The values in the table come from LDA calculations in VASP and give the densities of states near the Fermi level of 13 crystals of space group I4/mcm. We use crystal structures that were relaxed beforehand with r2SCAN. The column for mean atomic mass comes from the formula alone and not from the calculations.

| crystal | DOS within 0.2 eV of the Fermi level (states/eV per atom) | mean atomic mass (u) |
|---|---|---|
| Zr2Rh | 1.369 | 95.12 |
| Nb2Ni | 1.221 | 81.50 |
| V2Co | 1.143 | 53.61 |
| Zr2Ir | 1.103 | 124.89 |
| CoMo2 | 1.098 | 83.61 |
| NiMo2 | 1.060 | 83.53 |
| Hf2Co | 1.039 | 138.64 |
| Zr2Fe | 1.014 | 79.43 |
| Ta2Co | 0.844 | 140.28 |
| SrRuO3 | 0.716 | 47.34 |
| Hf2Si | 0.423 | 128.35 |
| Hf2Ge | 0.419 | 143.20 |
| Al2Cu | 0.340 | 39.17 |

We find no clear connection between the mean atomic mass and the density of states near the Fermi level of these crystals. Of the crystals in the table, 3 contain hafnium. Their mean density of states near the Fermi level is 0.627 states/eV per atom, that of the others 0.991 states/eV per atom. The density of states near the Fermi level is highest for Zr2Rh, at 1.369 states/eV per atom, and lowest for Al2Cu, at 0.340 states/eV per atom.